Below are 11 crystals of space group P3m1. Their Young's modulus, formation energy and elastic constant C11 come from PET-OMat-S calculations carried out in UPET.

```
crystal	Young's modulus (GPa)	formation energy (eV/atom)	C11 (GPa)
Hf2TiCN2	395	-1.544	448.5
TiTaNb4N6	246	-1.059	353.5
TaVMoP3	301	-0.785	281.5
Ta2WMoP4	328	-0.721	312.9
Al2Ga2PN3	194	-0.695	233.8
Zn4Cd4SeS7	59	-0.693	84.9
VCoRuSi6	133	-0.267	176.5
InAuTe2	24	-0.222	61.2
In3P2N	83	-0.002	112.5
In3CoCu	100	0.009	125.3
NiCuRu	239	0.169	361.1
```

Of all entries, Hf2TiCN2 has the highest Young's modulus (395 GPa) and InAuTe2 has the lowest (24 GPa). A higher Young's modulus tends to go with a higher elastic constant C11 in this table. The tendency does not hold for TaVMoP3 and NiCuRu. Although TaVMoP3 has the higher Young's modulus, 301 GPa compared with 239 GPa, its elastic constant C11 of 281.5 GPa is lower than the 361.1 GPa of NiCuRu. The 3 crystals that contain indium have a mean Young's modulus of 69 GPa, the others one of 237 GPa.